**Mean nearest-neighbour distance and density for a set of crystals with the Heusler structure**

Calculations with MACE-MPA-0, performed in MACE, provide the mean nearest-neighbour distance and density of the 7 crystals with the Heusler structure gathered in the following table. Unlike the other columns, the mean atomic mass is fixed by the formula and needs no calculation.

| crystal | mean nearest-neighbour distance (Å) | density (g/cm³) | mean atomic mass (u) |
|---|---|---|---|
| LiSc2Pt | 2.87 | 6.677 | 73.0 |
| LiAg2Ge | 2.78 | 7.424 | 73.8 |
| Ni2AgGe | 2.59 | 9.253 | 74.5 |
| HfAlNi2 | 2.63 | 9.520 | 80.7 |
| LaCeMg2 | 3.38 | 4.566 | 81.9 |
| BeOs2Si | 2.49 | 14.632 | 104.4 |
| AlOs2Mo | 2.64 | 14.705 | 125.8 |

The mean nearest-neighbour distance and the density broadly move in opposite directions: where the mean nearest-neighbour distance is larger, the density is usually lower. Among the departures from this tendency is AlOs2Mo. Its mean nearest-neighbour distance of 2.64 Å exceeds the 2.59 Å of Ni2AgGe, whereas its density (14.705 g/cm³) is higher than the 9.253 g/cm³ found for Ni2AgGe. Of all entries, LaCeMg2 shows the largest mean nearest-neighbour distance and BeOs2Si the smallest.